# Table of band gaps for crystals of space group C222

The band gaps in this table belong to 9 crystals of space group C222 and result from calculations with LDA in CP2K. All calculations use geometries relaxed beforehand with PBEsol. The column with the mean atomic mass follows from the formula and does not depend on the calculations.

```
crystal   band gap (eV)  mean atomic mass (u)
Si2GeO6           4.500                  25.0
ZrTiV2O8          0.000                  30.7
Ti3VSi8           0.000                  34.9
Al2GaP3           1.511                  36.1
MgZn2S3           2.208                  41.9
V3Si4As2          0.000                  46.1
Fe5Ni3            0.000                  56.9
Al2InAs3          0.974                  65.6
Mn2TeSe           1.020                  79.1
```

If you average the band gap over the 3 crystals that contain vanadium, you get 0.000 eV. For the remaining crystals you get 1.702 eV. Knowing the mean atomic mass of a crystal here tells you little about its band gap.